# Films with (010) faces: calculated surface energy, mean nearest-neighbour distance and work function

For 13 films with (010) faces, the surface energy, mean nearest-neighbour distance and work function given below were calculated with PBEsol using the unnamed plane-wave code.

```
crystal,crystal structure,film,surface energy (J/m²),mean nearest-neighbour distance (Å),work function (eV)
Ni2AsP(010),C2/m,7.0 Å,1.17,2.2124,4.914
HfTi(010),Cm,6.1 Å,2.01,2.8144,3.270
TiVO4(010),Pc,9.1 Å,0.70,1.8191,5.479
PdSe2(010),Pa-3,15.0 Å,0.39,2.4664,4.902
TiTaAl4(010),Amm2,3.9 Å,2.01,2.7295,4.230
Nb2As3P(010),Cm,5.0 Å,1.82,2.4945,4.368
ZrTiSi4(010),Amm2,5.4 Å,2.24,2.5075,4.439
NiPtSi2(010),Pmc2_1,17.3 Å,2.33,2.3148,4.772
Al5FeCu4(010),C2/m,8.0 Å,1.64,2.4494,4.657
WP2(010),Cmc2_1,16.7 Å,1.72,2.2714,4.966
VCoCu(010),Imm2,3.5 Å,2.91,2.3362,4.569
Ni2SiGe(010),Pmc2_1,11.2 Å,2.25,2.2789,4.483
Y2Mn2AlSb(010),Amm2,3.9 Å,1.40,2.6912,3.540
```

Crystals with a larger mean nearest-neighbour distance mostly have a smaller work function. The tendency does not hold for PdSe2(010) and Ni2SiGe(010). Although PdSe2(010) has the larger mean nearest-neighbour distance, 2.4664 Å compared with 2.2789 Å, its work function of 4.902 eV is larger than the 4.483 eV of Ni2SiGe(010). Among these crystals, HfTi(010) has the smallest work function, 3.270 eV, while that of TiVO4(010) is largest, 5.479 eV.